Computed gap between filled and empty levels and maximum atomic spin moment, point defects in crystals that contain oxygen

For 15 point defects in crystals that contain oxygen, the gap between filled and empty levels and maximum atomic spin moment below were calculated with mBJ in VASP 6.6.1. A separate method, r2SCAN, was used to relax the structures first.

```
crystal     crystal structure                                     defect  gap between filled and empty levels (eV)  max. spin moment of an atom (μB)
Mg4SiSnO8               F-43m                                    12.5% P                                     0.000                             0.477
PbTiO3                   P4mm                 Rh-doped, cell of 40 atoms                                     0.000                             0.848
CO2                  P4_12_12          Li interstitial, cell of 25 atoms                                     0.019                             0.346
AlAgSiO4                  I-4                  B-doped, cell of 35 atoms                                     0.094                             0.161
Mg3ZnGe2O8               R-3m                 Sb-doped, cell of 28 atoms                                     0.366                             0.218
ScAlO3                    R3c                                     25% Pb                                     0.731                             0.220
Mg2ZnO3                 P-3m1           H interstitial, cell of 25 atoms                                     0.786                             0.215
ZrHf3O8                  Amm2                 Ta-doped, cell of 24 atoms                                     0.965                             0.797
ScAl2BiO6                  R3                 Ge-doped, cell of 40 atoms                                     1.432                             0.437
Al2O3                    R-3c                 Mn-doped, cell of 40 atoms                                     1.907                             3.550
Ba2ZnGe2O7            P-42_1m                 Sb-doped, cell of 24 atoms                                     2.047                             0.216
Y2TaNbO8                   P2                                    12.5% N                                     2.255                             0.540
AlBO3                    R-3c                 Si-doped, cell of 40 atoms                                     3.187                             0.370
LaYH6O6                   P-6  H vacancy (site 2 of 2), cell of 27 atoms                                     3.896                             0.765
SnSiO4                     Pc                                    12.5% N                                     4.747                             0.607
```

Sorting by gap between filled and empty levels does not sort the crystals by maximum atomic spin moment in any clear way. Mn-doped Al2O3 has the largest maximum atomic spin moment in the table, 3.550 μB. B-doped AlAgSiO4 has the smallest maximum atomic spin moment, 0.161 μB.